In this table, 15 crystals that contain tungsten appear with their band gap, effective electron mass and volume per atom. None of the numbers were measured. All were calculated with r2SCAN in VASP.

| crystal | band gap (eV) | electron mass (mₑ) | volume per atom (Å³) |
|---|---|---|---|
| Li2W2O7 (P-1) | 3.9 | 3.561 | 12.4 |
| WPbO4 (P2_13) | 4.9 | 3.042 | 16.8 |
| SrWO4 (I4_1/a) | 4.8 | 3.007 | 14.8 |
| WSnO4 (Pnna) | 1.3 | 2.648 | 13.8 |
| WGeO4 (Pnna) | 1.4 | 1.963 | 13.2 |
| WSe3 (P-42_1m) | 0.6 | 1.679 | 39.2 |
| Ba2SrWO6 (R-3) | 3.4 | 0.849 | 15.9 |
| HfWO5 (Pmn2_1) | 1.3 | 0.772 | 14.2 |
| Ba2WPbO6 (I4/m) | 2.4 | 0.731 | 16.2 |
| WS3 (P4/ncc) | 1.1 | 0.684 | 25.2 |
| MgZnW2N4 (Imm2) | 0.7 | 0.627 | 9.8 |
| Ag4WO4 (I4/mmm) | 1.1 | 0.328 | 14.2 |
| WTeO6 (P4mm) | 1.3 | 0.306 | 13.5 |
| WMoO6 (P4/nmm) | 0.5 | 0.258 | 14.1 |
| WN2 (Fd-3m) | 0.9 | 0.161 | 25.8 |

At the top end of the effective electron mass range stands Li2W2O7 with 3.561 mₑ. The bottom end is WN2 with 0.161 mₑ. Sorting by band gap brings out a trend: the effective electron mass is mostly larger where the band gap is larger, even if not in every case.

One exception is WTeO6: its band gap is larger than that of WSe3 (1.3 eV against 0.6 eV), yet its effective electron mass is smaller, at 0.306 mₑ against 1.679 mₑ. Likewise, Ba2SrWO6 has a larger band gap than WSnO4 (3.4 eV and 1.3 eV, respectively), while its effective electron mass is smaller than that of WSnO4 (0.849 mₑ against 2.648 mₑ).

Calculations of this kind do not show whether all of these crystals can be made. Some of them exist only on paper.